Crystals with the Heusler structure: calculated lattice parameter a, density and Fermi velocity

This entry collects lattice parameter a, density and Fermi velocity for 7 crystals with the Heusler structure. The values come from r2SCAN calculations carried out in GPAW. Unlike the other columns, the mean atomic mass is fixed by the formula and was not calculated.

| crystal | a (Å) | density (g/cm³) | mean Fermi velocity (×10⁵ m/s) | mean atomic mass (u) |
|---|---|---|---|---|
| Li2TiAl | 6.181 | 2.496 | 3.6 | 22 |
| Al2CoRh | 5.835 | 7.214 | 4.0 | 54 |
| HfNi2Sn | 6.229 | 11.393 | 4.2 | 104 |
| Sc2ZnIr | 6.526 | 8.305 | 5.5 | 87 |
| Li2LaSn | 7.037 | 5.176 | 6.9 | 68 |
| ScAlAu2 | 6.560 | 10.961 | 7.4 | 116 |
| LiIn2Pd | 6.555 | 8.089 | 11.1 | 86 |

In terms of density, HfNi2Sn comes top with 11.393 g/cm³ and Li2TiAl bottom with 2.496 g/cm³. The density and the mean atomic mass tend to go up and down together across the table. Compare Li2LaSn and Al2CoRh: the mean atomic mass is higher for Li2LaSn (68 u as opposed to 54 u), yet the density of Li2LaSn is lower, at 5.176 g/cm³ against 7.214 g/cm³. The lower density of Li2LaSn compared with Al2CoRh, despite its heavier atoms, comes from its larger volume per atom, 21.776 Å³ against 12.418 Å³. As density is mean atomic mass over volume per atom, this accounts for the difference. Splitting the table, the 3 crystals that contain lithium give a mean density of 5.254 g/cm³, while the others give 9.468 g/cm³.